### Table of effective electron mass, density, effective hole mass and band gap for crystals that contain arsenic

Below are 10 crystals that contain arsenic with their effective electron mass, density, effective hole mass and band gap. All values were calculated with PBEsol using VASP 6.6.1.

| crystal | structure | electron mass (mₑ) | density (g/cm³) | hole mass (mₑ) | band gap (eV) |
|---|---|---|---|---|---|
| Al4AsP3 | P-43m | 0.293 | 2.7 | 0.32 | 1.15 |
| MgSiAs2 | I-42d | 0.345 | 3.6 | 0.22 | 1.06 |
| Sc4ZnAs4S | R3m | 3.320 | 3.7 | 2.02 | 1.11 |
| MgSnAsP | I2_12_12_1 | 0.087 | 4.0 | 0.20 | 0.86 |
| Al2Ga2SbAsP2 | Cm | 0.135 | 4.1 | 0.19 | 0.50 |
| Al4Sb3As | P-4m2 | 0.153 | 4.1 | 0.18 | 0.83 |
| K4AgAuSbAs | Cm | 0.322 | 4.4 | 1.38 | 1.02 |
| Ga4As3P | Pc | 0.047 | 5.0 | 0.11 | 0.72 |
| ZnSnAsP | P-4 | 0.027 | 5.1 | 0.07 | 0.31 |
| BAs | wurtzite | 0.311 | 5.2 | 0.30 | 1.01 |

- In most cases, the crystals with a larger effective hole mass also show a larger band gap.
- Sc4ZnAs4S and Al4AsP3 go against the trend. With 2.02 mₑ against 0.32 mₑ, Sc4ZnAs4S has the larger effective hole mass, yet its band gap of 1.11 eV is smaller than the 1.15 eV of Al4AsP3.
- Among these, Al4AsP3 has the largest band gap (1.15 eV) and ZnSnAsP has the smallest band gap (0.31 eV).
- The 5 crystals that contain phosphorus have a mean band gap of 0.71 eV, the others one of 1.01 eV.

Not all of these crystals are necessarily possible to make. Calculations of this kind can't tell, and some of them exist only on paper.